# Band gap and effective electron mass across a set of crystals that contain titanium

The table below lists the band gap and effective electron mass of 6 crystals that contain titanium, which I calculated with AM05 in VASP. I used structures that had been relaxed beforehand with r2SCAN.

| crystal | structure | band gap (eV) | electron mass (mₑ) |
|---|---|---|---|
| BaSrHfTiO6 | Pmmm | 2.334 | 0.63 |
| HfTi2Pb3O9 | Cmmm | 2.066 | 0.72 |
| TiO2 | P3_121 | 3.388 | 1.15 |
| MgTiZnSnO6 | R3 | 2.811 | 0.97 |
| ZrTi2Pb3O9 | Cmmm | 2.046 | 0.69 |
| Zr2TiPb3O9 | Amm2 | 2.632 | 1.78 |

The band gap ranged from 2.046 eV for ZrTi2Pb3O9 up to 3.388 eV for TiO2. Crystals with a larger band gap mostly had a larger effective electron mass as well. This did not hold for BaSrHfTiO6 compared with HfTi2Pb3O9. With a larger band gap of 2.334 eV against 2.066 eV, BaSrHfTiO6 still had a smaller effective electron mass, 0.63 mₑ against 0.72 mₑ. Averaged over the 3 crystals that contain lead, the band gap was 2.248 eV. For the others the mean was 2.844 eV.